Computed density, minimum optical phonon frequency and volume per atom, crystals that contain arsenic

The table lists density, minimum optical phonon frequency and volume per atom for 17 crystals that contain arsenic, calculated with GFN1-xTB in tblite 0.8.0.

```
crystal      structure  density (g/cm³)  min. optical phonon at Γ (cm⁻¹)  volume per atom (Å³)
In3As2P           Pmm2             5.28                            13.38                 27.52
Ga5SbAs4           R3m             5.10                            25.88                 25.07
AlGa7Sb2As6         Pm             5.03                            18.07                 24.90
AlGa4InAs6          Cm             5.06                            26.58                 23.78
Ga3As2P           P3m1             4.60                            46.78                 23.48
Ga3AlAs4            Cm             4.75                            45.09                 23.41
Al4Ga2SbAs5       P3m1             4.45                           −25.29                 23.11
Ga3SbAs3P           Pm             5.32                            32.65                 22.89
AlGa2As2P         Imm2             4.23                            63.98                 22.73
Al4SbAs2P         Amm2             3.80                           −47.22                 22.40
Al4GaAs4P          R3m             3.84                            38.00                 21.99
Al5As4P            I-4             3.58                            88.68                 21.57
Al4As3P           P3m1             3.50                            40.38                 21.54
Al7AsP6             Cm             2.48                            72.85                 21.46
Al6AsP5           Pmm2             2.53                            68.83                 21.45
Al4AsP3             Cm             2.67                            72.86                 21.43
B5SbAs2P2          R3m             4.84                            73.02                 13.29
```

In most cases a higher minimum optical phonon frequency comes with a smaller volume per atom. Not every pair follows this. For AlGa4InAs6 the minimum optical phonon frequency is 26.58 cm⁻¹, for Al4SbAs2P it is −47.22 cm⁻¹, yet the volume per atom of AlGa4InAs6, at 23.78 Å³, is larger than the 22.40 Å³ of Al4SbAs2P.

Imaginary frequencies appear in the table as negative values, and their presence means the structure is not stable in this form.